We calculated the distance to the site's neighbours and gap between filled and empty levels of 8 tin-doped crystals that contain sulfur with HSE06 in the unnamed code, and the table collects the results.

| crystal | crystal structure | defect | mean distance to neighbours (Å) | gap between filled and empty levels (eV) |
|---|---|---|---|---|
| GeS2 | Fdd2 | Sn-doped, cell of 36 atoms | 2.404 | 3.5 |
| SiS2 | I-42d | Sn-doped, cell of 48 atoms | 2.397 | 3.9 |
| ZnS | P6_3mc | Sn-doped, cell of 32 atoms | 2.695 | 1.5 |
| BaLaAlS4 | P2_1/m | Sn-doped, cell of 28 atoms | 2.481 | 0.7 |
| MgPb5Se4S2 | C2/m | Sn-doped, cell of 48 atoms | 3.045 | 1.1 |
| PbS | rock salt | Sn-doped, cell of 32 atoms | 3.079 | 0.0 |
| Ag2GeS3 | Cmc2_1 | Sn-doped, cell of 36 atoms | 2.413 | 1.6 |
| CdS | wurtzite | Sn-doped, cell of 48 atoms | 2.759 | 1.2 |

The gap between filled and empty levels and the distance to the site's neighbours tend to move in opposite directions: a larger gap between filled and empty levels usually means a smaller distance to the site's neighbours. The tendency does not hold for Sn-doped CdS and Sn-doped BaLaAlS4. Although Sn-doped CdS has the larger gap between filled and empty levels, 1.2 eV compared with 0.7 eV, its distance to the site's neighbours of 2.759 Å is larger than the 2.481 Å of Sn-doped BaLaAlS4. The largest distance to the site's neighbours belongs to Sn-doped PbS, at 3.079 Å. The smallest belongs to Sn-doped SiS2, at 2.397 Å.